# Computed minimum direct gap and formation energy across crystals of space group C2/m

Using the unnamed code with LDA, we calculated the minimum direct gap and formation energy of 6 crystals of space group C2/m. The results are tabulated here.

| crystal | minimum direct gap (eV) | formation energy (eV/atom) |
|---|---|---|
| MgZn3O4 | 1.903 | -1.944 |
| SiGe2SnO8 | 2.165 | -2.240 |
| Li2TaVO6 | 1.670 | -2.716 |
| Li2TaNbO6 | 3.723 | -2.881 |
| Ca2HfSnO6 | 4.160 | -3.144 |
| LaYO3 | 3.916 | -3.792 |

- With -1.944 eV/atom, the formation energy of MgZn3O4 is the highest in the set. At the other end, LaYO3 has -3.792 eV/atom.
- In general, minimum direct gap falls as formation energy rises in this set.
- For MgZn3O4 and Li2TaVO6, the trend is reversed: -1.944 eV/atom against -2.716 eV/atom in formation energy, but 1.903 eV against 1.670 eV in minimum direct gap, so the minimum direct gap of MgZn3O4 is larger.